The table lists the surface energy and work function of 8 films that contain arsenic, calculated with PBEsol in Quantum ESPRESSO.

| crystal | crystal structure | film | surface energy (J/m²) | work function (eV) |
|---|---|---|---|---|
| CdSiAs2(11-20) | R3m | 6.1 Å | 0.354 | 5.10 |
| SiGeAs2O(010) | Cc | 9.5 Å | 0.566 | 5.12 |
| NiAs2(111) | fluorite | 10.0 Å | 0.735 | 4.81 |
| VZn2BAs4(100) | I-4 | 13.4 Å | 0.960 | 4.67 |
| Al6SbAsP4(010) | Cm | 6.0 Å | 1.014 | 5.00 |
| CaCoNiAs2(100) | I-4m2 | 6.0 Å | 1.190 | 4.03 |
| MnCoAs(100) | Pmm2 | 5.3 Å | 1.554 | 4.34 |
| TaAs(100) | I4_1md | 5.1 Å | 2.597 | 4.73 |

A larger work function generally went together with a lower surface energy. Against this tendency, the surface energy of TaAs(100) (2.597 J/m²) was higher than that of CaCoNiAs2(100) (1.190 J/m²), even though its work function was larger (4.73 eV against 4.03 eV). Of all entries, the work function of SiGeAs2O(010) was largest (5.12 eV), and that of CaCoNiAs2(100) was smallest (4.03 eV).